Collected below are the band gap and density of 10 crystals of space group P3m1, obtained from LAK calculations carried out with VASP.

```
crystal,band gap (eV),density (g/cm³)
TaWN,0.000,16.07
HfTa2SiC4,0.000,9.28
Si2PbC3,1.000,6.31
YScInN3,1.746,6.08
NbSiC2,0.000,4.85
YScO3,4.186,4.76
MgZnTe2,1.895,4.41
AlInSbP,0.590,4.27
YAl2N3,2.892,3.94
Al5BN6,4.883,3.25
```

Of the crystals listed, TaWN has the highest density, at 16.07 g/cm³, and Al5BN6 the lowest, at 3.25 g/cm³. The table shows a general tendency for the density to decrease with increasing band gap, even if individual crystals depart from it.

Counter to this trend, the band gap of Si2PbC3 (1.000 eV) is larger than that of NbSiC2 (0.000 eV), and yet the density of Si2PbC3 (6.31 g/cm³) is higher than that of NbSiC2 (4.85 g/cm³). Splitting the table, one finds a mean density of 3.82 g/cm³ among the 3 crystals that contain aluminium and of 7.39 g/cm³ among the others.